# Crystals that contain nitrogen, with calculated band gaps

VASP 6.6.1 was used to calculate the band gaps of 10 crystals that contain nitrogen with PBE+D3, and the results were entered in the table. The crystal structures had been relaxed beforehand with PBE. The column of mean atomic masses was obtained from the formulas, not from the calculations.

| crystal | mean atomic mass (u) | band gap (eV) |
|---|---|---|
| Ga3AsN2 (I-4m2) | 52.02 | 0.00 |
| AlGa3In2N6 (Pm) | 45.82 | 0.55 |
| Mg6Zn2GaN (P4/mmm) | 36.03 | 0.00 |
| Mg6Zn2AlN (P4/mmm) | 31.76 | 0.00 |
| ZnSiN2 (R3m) | 30.37 | 0.59 |
| Mg6Zn2CN (P4/mmm) | 30.26 | 0.00 |
| SiGeN2O (Cm) | 28.95 | 3.57 |
| Al2GaN3 (Cm) | 27.62 | 3.19 |
| Si2GeN4 (P2_1/m) | 26.40 | 3.37 |
| Si3N4 (P6_3/m) | 20.04 | 4.24 |

- The 4 crystals that contain zinc had a mean band gap of 0.15 eV, the others a mean of 2.49 eV.
- A higher mean atomic mass mostly went together with a smaller band gap.
- An exception was AlGa3In2N6: its mean atomic mass of 45.82 u was higher than the 30.26 u of Mg6Zn2CN, yet its band gap, 0.55 eV, was larger than that of Mg6Zn2CN, 0.00 eV.